# Shear modulus, longitudinal speed of sound, Poisson's ratio and bulk modulus for a set of crystals that contain nitrogen

For 13 crystals that contain nitrogen, the shear modulus, longitudinal speed of sound, Poisson's ratio and bulk modulus were calculated with PBEsol using the unnamed plane-wave code and are given below.

| crystal | structure | shear modulus (GPa) | longitudinal speed of sound (km/s) | Poisson's ratio | bulk modulus (GPa) |
|---|---|---|---|---|---|
| SbNO | I2_12_12_1 | 10 | 2.849 | 0.2937 | 20.9 |
| Ti3N | P6_322 | 76 | 7.465 | 0.3047 | 169.5 |
| Y3AlN4 | R-3m | 100 | 7.460 | 0.2672 | 181.8 |
| Zr4AsN3 | Pm-3m | 118 | 7.104 | 0.2578 | 204.0 |
| Sc3InN4 | Pmmm | 137 | 8.378 | 0.2253 | 204.0 |
| ScN | rock salt | 167 | 9.970 | 0.1903 | 214.2 |
| TiMoN | I-4m2 | 121 | 7.318 | 0.2826 | 238.4 |
| Hf2TiC2N | P3m1 | 196 | 6.912 | 0.1984 | 259.1 |
| Nb3CN2 | Amm2 | 162 | 8.124 | 0.2659 | 291.3 |
| TaNbN2 | P-6 | 188 | 7.129 | 0.2524 | 316.6 |
| TaNb4CN4 | P3m1 | 207 | 7.961 | 0.2406 | 330.5 |
| Ta3Mo3C5N | P2 | 208 | 7.268 | 0.2489 | 345.0 |
| TaN | WC type | 257 | 6.813 | 0.2139 | 363.8 |

Crystals with a higher bulk modulus tend to have a higher shear modulus as well. One departure is seen for TiMoN, whose bulk modulus of 238.4 GPa is higher than the 204.0 GPa of Sc3InN4, while its shear modulus of 121 GPa is lower than the 137 GPa of Sc3InN4. With 363.8 GPa, the bulk modulus of TaN is the highest in the table. That of SbNO, 20.9 GPa, is the lowest.